We calculate the formation energy and density of 20 crystals of space group P6_3/mmc with PET-OMat-S, running UPET, and collect the results in this table. The mean atomic mass does not come from the calculations. It follows directly from the formula.

```
crystal  mean atomic mass (u)  formation energy (eV/atom)  density (g/cm³)
HfOs2                     186                      -0.410           18.401
CuAu2                     152                      -0.008           15.705
GdCuPb                    143                      -0.361           10.162
Hf2S                      130                      -1.038           11.056
TaZn2                     104                      -0.091           11.490
HfCu3                      92                       0.013           10.524
La2Al2I                    92                      -0.847            5.133
Cr3Pt                      88                      -0.008           11.420
SmCrGe3                    84                      -0.376            7.521
Ti3In                      65                      -0.143            5.900
YS                         60                      -1.793            3.891
TiZn2                      60                      -0.202            6.506
Nb2CS                      57                      -0.819            6.812
TiNi3                      56                      -0.476            7.974
TiCo2                      55                      -0.313            7.505
MgAgN                      49                       0.185            5.533
ZrBeSi                     43                      -0.752            4.853
LiNbS2                     41                      -1.322            4.242
ScBC                       23                      -0.635            4.166
LiS                        20                      -0.954            1.976
```

The data show a tendency for the density to follow the mean atomic mass, so crystals with a higher mean atomic mass mostly show a higher density. Compare La2Al2I with TiNi3: La2Al2I has a higher mean atomic mass (92 u against 56 u), and still its density is lower (5.133 g/cm³ against 7.974 g/cm³). The atoms of La2Al2I occupy 29.68 Å³ each, compared with 11.66 Å³ for TiNi3. This larger volume per atom outweighs the heavier atoms and makes La2Al2I the less dense of the two. The table's highest density belongs to HfOs2 (18.401 g/cm³), its lowest to LiS (1.976 g/cm³).